Listed below are the defect formation energy and gap between filled and empty levels of 9 point defects in crystals that contain magnesium. All values were calculated at the PBEsol level, with GPAW used throughout.

| crystal | crystal structure | defect | defect formation energy (eV) | gap between filled and empty levels (eV) |
|---|---|---|---|---|
| Mg2HgTe2Se | I-4m2 | Mg-on-Hg antisite, +2.4% biaxial strain in the (001) plane, cell of 30 atoms | -1.33 | 1.033 |
| MgZnCdO3 | P3m1 | Cd-on-Zn antisite, cell of 24 atoms | 0.99 | 0.876 |
| MgTaNbO6 | P-42_1m | Nb-on-Ta antisite, cell of 36 atoms | 0.53 | 2.364 |
| MgZnO2 | Amm2 | H interstitial, −0.5% biaxial strain in the (10-10) plane, cell of 33 atoms | 1.80 | 0.000 |
| MgZn2BeS4 | R3m | Zn vacancy (site 1 of 2), cell of 31 atoms | 4.11 | 0.000 |
| MgSiAs2 | I-42d | Mg vacancy, cell of 31 atoms | 3.11 | 0.000 |
| Mg2Zn2CdO5 | R3m | Zn interstitial, cell of 31 atoms | 1.62 | 0.000 |
| MgSn2Br6 | P-31m | Sn vacancy, cell of 26 atoms | 1.88 | 0.747 |
| MgAg2SiS4 | I-4 | Si-on-S antisite, cell of 32 atoms | 3.57 | 0.031 |

A tendency is observed for the gap between filled and empty levels to be smaller where the defect formation energy is higher. A departure from this tendency is seen for the Si-on-S antisite in MgAg2SiS4 and the H interstitial in MgZnO2. Although the defect formation energy of the Si-on-S antisite in MgAg2SiS4 (3.57 eV) is higher than that of the H interstitial in MgZnO2 (1.80 eV), its gap between filled and empty levels is larger, at 0.031 eV against 0.000 eV.